# Table of distance to the site's neighbours and density of states near the Fermi level for point defects in crystals that contain carbon

The table lists the distance to the site's neighbours and density of states near the Fermi level of 12 point defects in crystals that contain carbon. All values come from calculations with PBE in VASP.

| crystal | crystal structure | defect | mean distance to neighbours (Å) | DOS within 0.4 eV of the Fermi level (states/eV per atom) |
|---|---|---|---|---|
| Zr4MoC5 | R-3m | 20% Se | 2.820 | 0.459 |
| ZrHf4CN4 | R3m | 25% As | 2.731 | 0.332 |
| Hf2VC3 | P2/m | 12.5% Sc | 2.346 | 0.326 |
| Hf4C3N | Pm-3m | B-doped, cell of 32 atoms | 2.339 | 0.191 |
| NbMoCN | P3m1 | 11.1% O | 2.241 | 0.366 |
| Ta3NbC4 | P-6m2 | O-doped, cell of 32 atoms | 2.227 | 0.441 |
| TaNbC2 | P-3m1 | 12.5% Sb | 2.223 | 0.353 |
| WC | WC type | 12.5% Mo | 2.211 | 0.158 |
| TaVC2 | P4/mmm | 25% W | 2.204 | 0.494 |
| Ti5CN4 | I4/m | 20% Mn | 2.141 | 0.486 |
| TaSiC2 | P3m1 | 5.56% N, +4.5% biaxial strain in the (0001) plane | 2.077 | 0.408 |
| B13C2 | R-3m | P-doped, cell of 30 atoms | 1.725 | 0.001 |

Knowing the density of states near the Fermi level of a crystal here says little about its distance to the site's neighbours. The mean density of states near the Fermi level is 0.424 states/eV per atom for the 4 crystals that contain tantalum and 0.290 states/eV per atom for all other entries.